### Sheets that contain oxygen: energy above the bulk and ionisation energy

This table lists 7 sheets that contain oxygen with their energy above the bulk and ionisation energy. All values were calculated with optB88-vdW in CP2K.

\begin{tabular}{lrrr}
\hline
crystal & form & energy above the bulk (J/m²) & ionisation energy (eV) \\
\hline
WMoBr4O4 & single layer & 0.166 & 6.9 \\
Bi4BrCl3O4 & single layer & 0.462 & 7.9 \\
MoO3 & 2 layers & 0.489 & 8.8 \\
Ti2CO2 & single layer & 0.539 & 7.1 \\
CdH2O2 & 3 layers & 0.618 & 4.5 \\
Nb2O5 & single layer & 0.641 & 9.6 \\
LiH2NO3 & 2 layers & 0.719 & 5.9 \\
\hline
\end{tabular}

Of all entries, Nb2O5 has the highest ionisation energy (9.6 eV) and CdH2O2 the lowest (4.5 eV). In this table, energy above the bulk and ionisation energy show no clear relation.